Films that contain niobium: surface energy and work function

We run r2SCAN calculations in the unnamed code on 14 films that contain niobium and collect their surface energy and work function in the table below.

| crystal | crystal structure | film | surface energy (J/m²) | work function (eV) |
|---|---|---|---|---|
| TiNbC2(110) | P4/mmm | 8.8 Å | 1.55 | 3.8 |
| HfTa2Nb2C5(010) | Imm2 | 6.7 Å | 1.63 | 3.4 |
| Sc2Nb2AgAu(010) | Cm | 9.1 Å | 1.66 | 3.6 |
| MgNbPt2(110) | P4/mmm | 4.0 Å | 1.98 | 4.3 |
| NbB2(10-11) | P6/mmm | 4.2 Å | 2.13 | 4.6 |
| NbRh(101) | P4/mmm | 9.1 Å | 2.36 | 4.6 |
| ScNbB2(100) | Pmn2_1 | 6.3 Å | 2.60 | 3.5 |
| Nb8Ru(101) | I4/mmm | 9.2 Å | 2.63 | 3.7 |
| NbMo(010) | Cmmm | 9.1 Å | 2.64 | 4.5 |
| TaNbN2(110) | Cmc2_1 | 4.1 Å | 2.94 | 2.9 |
| Nb5W2(100) | I4/mmm | 6.4 Å | 3.09 | 3.7 |
| ScNb2VB4(010) | Amm2 | 5.0 Å | 3.33 | 3.8 |
| TiTaNbC3(11-20) | P3m1 | 6.2 Å | 3.55 | 4.0 |
| HfTa2NbC4(010) | C2/m | 4.8 Å | 3.69 | 3.9 |

The surface energy runs from 1.55 J/m² for TiNbC2(110) up to 3.69 J/m² for HfTa2NbC4(010). Knowing the work function of a crystal here tells us little about its surface energy.